Computed lattice parameter a and density for crystals with the antifluorite structure

The following table gives lattice parameter a and density for 9 crystals with the antifluorite structure. The values were obtained from PBE calculations performed with VASP. Unlike the other columns, the mean atomic mass is determined by the formula alone.

| crystal | a (Å) | density (g/cm³) | mean atomic mass (u) |
|---|---|---|---|
| Mg2Ge | 6.410 | 3.05 | 40.4 |
| Ca2Zr | 7.897 | 2.31 | 57.1 |
| Sc2Cd | 6.844 | 4.19 | 67.4 |
| Sn2S | 6.958 | 5.31 | 89.8 |
| Ru2Mo | 5.881 | 9.73 | 99.4 |
| Cu2Au | 5.928 | 10.33 | 108.0 |
| Cd2Te | 7.281 | 6.06 | 117.5 |
| Ta2H | 5.518 | 14.35 | 121.0 |
| Dy2Ti | 7.138 | 6.81 | 124.3 |

Of all entries, the lattice parameter a is largest for Ca2Zr, at 7.897 Å, and smallest for Ta2H, at 5.518 Å. Density and lattice parameter a broadly run against each other in this set, with a higher density usually matched by a smaller lattice parameter a. Cd2Te and Mg2Ge run against this tendency. The density of Cd2Te is higher (6.06 g/cm³ against 3.05 g/cm³), yet its lattice parameter a is larger (7.281 Å against 6.410 Å). It is known that PBE typically yields slightly larger volumes than measurement, which leads to densities that are slightly underestimated.